Gold-doped crystals: change in volume per atom and density of states near the Fermi level

For 13 gold-doped crystals, the change in volume per atom and density of states near the Fermi level were calculated at the r2SCAN level using the unnamed code. The results are collected in the following table.

| crystal | crystal structure | defect | change in volume (%) | DOS within 0.4 eV of the Fermi level (states/eV per atom) |
|---|---|---|---|---|
| Ru | fcc | Au-doped, cell of 27 atoms | 0.96 | 0.98 |
| Al3Co | P4/mmm | Au-doped, cell of 32 atoms | 1.91 | 0.42 |
| SrCu2O3 | Cmmm | Au-doped, cell of 36 atoms | 1.52 | 0.29 |
| MoP2 | Cmc2_1 | Au-doped, cell of 36 atoms | 1.66 | 0.21 |
| HgPt5P | P4/mmm | Au-doped, cell of 28 atoms | 0.46 | 0.37 |
| ZnCdO2 | R-3m | Au-doped, cell of 28 atoms | 0.87 | 0.11 |
| Th3Tl5 | Cmcm | Au-doped, cell of 32 atoms | -0.82 | 0.56 |
| VIr3 | I4/mmm | Au-doped, cell of 32 atoms | 0.78 | 0.72 |
| AlCu | C2/m | Au-doped, cell of 30 atoms | 1.89 | 0.18 |
| CuSn | NiAs type | Au-doped, cell of 32 atoms | 1.55 | 0.29 |
| Pd2Si | Pnma | Au-doped, cell of 24 atoms | 1.08 | 0.17 |
| HfN | rock salt | Au-doped, cell of 54 atoms | 0.88 | 0.26 |
| Al3NiCuPt | R3m | Au-doped, cell of 24 atoms | 2.24 | 0.44 |

Plotting the change in volume per atom against the density of states near the Fermi level for these entries gives no recognizable trend. The 3 crystals that contain aluminium have a mean change in volume per atom of 2.01 %. The others have a mean of 0.89 %. At one end of the change in volume per atom range stands Au-doped Al3NiCuPt with 2.24 %. At the other end stands Au-doped Th3Tl5 with -0.82 %.